**Results for crystals of space group Cmc2_1: minimum direct gaps**

Runs in PySCF with LDA gave the minimum direct gaps of the 8 crystals of space group Cmc2_1 listed in the table. Structures used here came from an earlier relaxation with PBEsol. The column for mean atomic mass came from the chemical formula alone, not from any calculation.

| crystal | minimum direct gap (eV) | mean atomic mass (u) |
|---|---|---|
| Cs2Te3 | 0.4 | 130 |
| Cs2Se3 | 0.8 | 101 |
| Cs2S3 | 1.2 | 72 |
| Li2PbO3 | 1.2 | 45 |
| Ge2N2O | 2.9 | 38 |
| Li2SnO3 | 2.2 | 30 |
| Li2GeO3 | 3.8 | 22 |
| Li2SiO3 | 5.5 | 15 |

At the top of the range for minimum direct gap stood Li2SiO3 with 5.5 eV, and at the bottom stood Cs2Te3 with 0.4 eV. In most cases, a crystal with a larger minimum direct gap showed a lower mean atomic mass. One case ran the other way: Ge2N2O, with the larger minimum direct gap (2.9 eV against 2.2 eV for Li2SnO3), had a mean atomic mass of 38 u, higher than the 30 u of Li2SnO3. For the 5 crystals that contain oxygen, the mean minimum direct gap came to 3.1 eV. For the remaining crystals it came to 0.8 eV.